**Volume per atom and band gap of crystals with the half-Heusler structure**

Listed below are volume per atom and band gap of 10 crystals with the half-Heusler structure. All values were calculated with PW91 using GPAW.

| crystal | volume per atom (Å³) | band gap (eV) |
|---|---|---|
| LiZnN | 9.971 | 0.5 |
| VCoSi | 13.316 | 0.6 |
| NiPdSi | 14.223 | 0.0 |
| PdPtSi | 15.784 | 0.0 |
| HfNiSi | 16.199 | 0.7 |
| TiPtSi | 17.134 | 0.9 |
| TiNiSn | 17.462 | 0.4 |
| HfNiSn | 19.051 | 0.4 |
| ZrNiSn | 19.283 | 0.5 |
| LuPtSb | 23.311 | 0.0 |

- Across these crystals, volume per atom and band gap appear unrelated.
- TiPtSi and TiNiSn match in volume per atom (17.134 Å³ against 17.462 Å³) but not in band gap (0.9 eV against 0.4 eV).
- In the series TiNiSn 0.4 eV, ZrNiSn 0.5 eV, HfNiSn 0.4 eV, one element moves down its group, and the band gap does not change in one direction.

Volumes from PW91 are usually slightly larger than measured ones, which makes the densities slightly too low.